Below, formation energy and mean nearest-neighbour distance for 10 crystals that contain palladium. All of it was calculated in SIESTA 5.4.2 at the LDA level.

```
crystal	formation energy (eV/atom)	mean nearest-neighbour distance (Å)
CoHgPd2O4 (C2/m)	-0.7972	1.9214
CoPdSi2 (P2_1/m)	-0.6611	2.2888
Co6NiPdSi8 (R3)	-0.6917	2.2966
NiPdSi2 (Pmn2_1)	-0.5517	2.3168
CoNi2PdGe4 (Pm)	-0.3474	2.3444
CoPd3Si3Ge (Pm)	-0.5642	2.3565
MnCoPd2 (C2/m)	0.1538	2.5906
VPd (P4/mmm)	-0.2294	2.6305
VPdPt (Pmmm)	-0.4675	2.6447
PdWTe4 (P-3m1)	0.0456	2.7087
```

As the mean nearest-neighbour distance goes up, the formation energy mostly goes up with it. Compare VPdPt and MnCoPd2. The mean nearest-neighbour distance of VPdPt is larger (2.6447 Å against 2.5906 Å), but its formation energy is lower (-0.4675 eV/atom against 0.1538 eV/atom). PdWTe4 has the largest mean nearest-neighbour distance in the table, 2.7087 Å, while CoHgPd2O4 has the smallest, 1.9214 Å.